**Calculated ionisation energy, electron affinity and minimum direct gap of films with (010) faces**

The table lists ionisation energy, electron affinity and minimum direct gap for 8 films with (010) faces. All values were calculated with PBE0@PBE in GPAW. Structures were taken from an earlier relaxation with LDA.

\begin{tabular}{lrrrrr}
\hline
crystal & crystal structure & film & ionisation energy (eV) & electron affinity (eV) & minimum direct gap (eV) \\
\hline
ZrO2(010) & P2\_1/c & 5.2 Å & 5.293 & 0.98 & 4.31 \\
Ga3AlAs4(010) & Cm & 7.9 Å & 5.984 & 3.26 & 2.99 \\
ZnCd2Te2Se(010) & Imm2 & 4.3 Å & 6.000 & 2.91 & 3.09 \\
GeSe2(010) & Fdd2 & 9.7 Å & 6.848 & 3.74 & 3.12 \\
ZrHfO4(010) & Pmmn & 7.1 Å & 7.265 & 1.13 & 6.21 \\
Si2GeN4(010) & P2\_1/m & 5.9 Å & 7.380 & 3.65 & 3.73 \\
SnSiO4(010) & Cmmm & 15.9 Å & 8.807 & 4.57 & 4.35 \\
YTaO4(010) & P2/c & 5.4 Å & 9.262 & 1.78 & 7.48 \\
\hline
\end{tabular}

Of all crystals listed, YTaO4(010) has the largest minimum direct gap (7.48 eV) and Ga3AlAs4(010) the smallest (2.99 eV). Where the ionisation energy is higher, the minimum direct gap is mostly larger too. An exception: ZnCd2Te2Se(010) has a higher ionisation energy than ZrO2(010) (6.000 eV against 5.293 eV), yet its minimum direct gap of 3.09 eV is smaller than the 4.31 eV of ZrO2(010). The ionisation energy is 7.265 eV for ZrHfO4(010) and 7.380 eV for Si2GeN4(010), almost equal. The minimum direct gap, however, is 6.21 eV and 3.73 eV. Of the crystals listed, 4 contain oxygen. Their mean minimum direct gap is 5.59 eV, against 3.23 eV for the others.